We begin with a table of 9 point defects in crystals that contain titanium, giving the gap between filled and empty levels and distance to the site's neighbours of each as calculated with PBEsol in the program VASP 6.6.1.

```
crystal     crystal structure                      defect  gap between filled and empty levels (eV)  mean distance to neighbours (Å)
SrCaTi2O6                Cmcm                    12.5% Fe                                      0.02                           1.8950
TiSnO4                  F-43m  Sb-doped, cell of 24 atoms                                      0.06                           1.9204
Sr2TiO4                I4/mmm  Zr-doped, cell of 35 atoms                                      2.13                           2.0559
BaTiB2O6                  R-3  Sb-doped, cell of 40 atoms                                      0.00                           2.0935
BaTi2PbO6                I4mm  In-doped, cell of 30 atoms                                      0.00                           2.1010
BaTiO3                    R3m  Gd-doped, cell of 35 atoms                                      0.00                           2.2166
Sn2TiO4              P4_2/mbc  Bi-doped, cell of 28 atoms                                      0.00                           2.2862
Ba2TiMnO6               Fm-3m  Pb-doped, cell of 40 atoms                                      0.88                           2.7512
BaSrTiSnO6              F-43m  Mg-doped, cell of 40 atoms                                      2.90                           2.7693
```

Splitting the table, the mean gap between filled and empty levels is 1.68 eV for the 3 crystals that contain strontium and 0.16 eV for the remaining ones. Setting the gap between filled and empty levels against the distance to the site's neighbours, we find no consistent pattern in these crystals.